Films that contain nickel: mean nearest-neighbour distance and work function

The table lists mean nearest-neighbour distance and work function for 9 films that contain nickel, calculated with PBE in VASP 6.6.1.

```
crystal	crystal structure	film	mean nearest-neighbour distance (Å)	work function (eV)
BaNi2As2(001)	C2/m	7.9 Å	2.51	4.0
Zr2AlNi(001)	–	8 Å, Al at the surface	2.63	4.2
MnFeNi2(100)	I-4m2	7.1 Å	2.46	4.3
Ti4Ta5Ni6(110)	–	11 Å, Ti at the surface	2.58	4.4
Ni2HgSi(110)	–	8 Å, Hg at the surface	2.44	4.6
NiPdSi2(010)	Pmn2_1	10.9 Å	2.35	4.7
Ni2SeS(11-20)	P-6m2	7.1 Å	2.25	4.8
CoNi2Si6(100)	I4/mmm	5.7 Å	2.32	4.9
Ni3Se4(110)	C2/m	3.5 Å	2.32	5.0
```

In mean nearest-neighbour distance, the table spans from Ni2SeS(11-20), at 2.25 Å, up to Zr2AlNi(001), at 2.63 Å. Crystals with a larger work function tend to have a smaller mean nearest-neighbour distance, though not in every case. The tendency does not hold for Ni3Se4(110) and Ni2SeS(11-20). Although the work function of Ni3Se4(110) is larger (5.0 eV compared with 4.8 eV), its mean nearest-neighbour distance of 2.32 Å is larger than the 2.25 Å of Ni2SeS(11-20).